# Crystals of space group C2/m: shear modulus and maximum zone-centre phonon frequency without LO shift

Below are the shear modulus and maximum zone-centre phonon frequency without LO shift of 9 crystals of space group C2/m. They were calculated with PET-OMAD-S. The program was UPET 0.3.1.

| crystal | shear modulus (GPa) | max. phonon at Γ, no LO shift (cm⁻¹) |
|---|---|---|
| AgAu4 | 25.54 | 147.05 |
| TaSb2 | 72.46 | 221.29 |
| AlNi | 70.47 | 387.83 |
| Sc6As2S | 46.25 | 388.34 |
| Zr3Ti4N7 | 138.00 | 623.75 |
| Ti4V3N7 | 144.56 | 633.79 |
| Sc2AlGaN4 | 125.98 | 654.81 |
| Zr3MoC4 | 152.35 | 677.00 |
| TiMo3C4 | 152.03 | 718.85 |

As a rule, a higher shear modulus goes with a higher maximum zone-centre phonon frequency without LO shift in this table. TaSb2 and Sc6As2S form an exception. TaSb2 has the higher shear modulus of the two, with 72.46 GPa against 46.25 GPa. Its maximum zone-centre phonon frequency without LO shift, however, is lower, with 221.29 cm⁻¹ against 388.34 cm⁻¹.